Below are 7 crystals that contain nitrogen with their Young's modulus and band gap. The values come from PBE calculations run in Quantum ESPRESSO 7.5.

```
crystal,structure,Young's modulus (GPa),band gap (eV)
Sc2BiN3,Immm,241.24,0.52
MoN,WC type,444.18,0.00
YSc2InN4,Cmmm,272.56,0.80
VN,WC type,623.21,0.00
ScGaN2,P4/mmm,313.78,0.00
Ti2N2O,Cc,242.30,1.47
Sc3AlN4,Pm-3m,377.68,0.44
```

As a rule here, the band gap is smaller in crystals whose Young's modulus is higher. Compare YSc2InN4 with Sc2BiN3. With 272.56 GPa against 241.24 GPa, YSc2InN4 has the higher Young's modulus. Its band gap, however, is larger, at 0.80 eV against 0.52 eV. With 241.24 GPa and 242.30 GPa, Sc2BiN3 and Ti2N2O have almost equal Young's moduli. Their band gaps, 0.52 eV and 1.47 eV, are clearly apart.